## Distance to the site's neighbours, change in volume per atom and density of states near the Fermi level of point defects in crystals that contain selenium

This table reports the distance to the site's neighbours, change in volume per atom and density of states near the Fermi level of 12 point defects in crystals that contain selenium, calculated with rev-vdW-DF2 using VASP.

| crystal | crystal structure | defect | mean distance to neighbours (Å) | change in volume (%) | DOS within 0.4 eV of the Fermi level (states/eV per atom) |
|---|---|---|---|---|---|
| YNbSe4 | P2/m | Ti-doped, cell of 24 atoms | 2.59 | −0.301 | 0.27 |
| ZrHfTeSe3 | P3m1 | Bi-doped, cell of 24 atoms | 3.07 | −0.520 | 0.28 |
| Hf2TaSe6 | P-3m1 | Cl-doped, cell of 36 atoms | 2.77 | 0.806 | 0.27 |
| Pt2TeSe3 | P3m1 | 16.7% I | 2.80 | 4.610 | 0.42 |
| PtSeS | P3m1 | 25% N | 2.25 | −6.021 | 0.27 |
| ZrVSe2S2 | P-3m1 | 12.5% As | 2.51 | −1.598 | 0.46 |
| NbMoSe3S | P3m1 | Fe-doped, cell of 36 atoms | 2.45 | −1.208 | 0.52 |
| PtSnSe4 | P2/m | As-doped, cell of 24 atoms | 2.66 | −2.457 | 0.24 |
| NbWSe2S2 | P3m1 | Bi-doped, cell of 24 atoms | 2.73 | 5.408 | 0.54 |
| TiMoSe2S2 | P3m1 | Sb-doped, cell of 24 atoms | 2.98 | 0.989 | 0.35 |
| PtSe2 | CdI2 type | Rh-doped, cell of 27 atoms | 2.50 | −0.483 | 0.25 |
| PdSe2 | Pa-3 | 25% Co | 2.41 | −5.479 | 0.62 |

- There is a general tendency for the distance to the site's neighbours to be larger where the change in volume per atom is larger.
- Compared with Bi-doped ZrHfTeSe3, Bi-doped NbWSe2S2 has a larger change in volume per atom (5.408 % vs. −0.520 %) and still a smaller distance to the site's neighbours (2.73 Å vs. 3.07 Å), contrary to the trend.
- The smallest change in volume per atom is found for PtSeS with 25% N (−6.021 %), the largest change in volume per atom for Bi-doped NbWSe2S2 (5.408 %).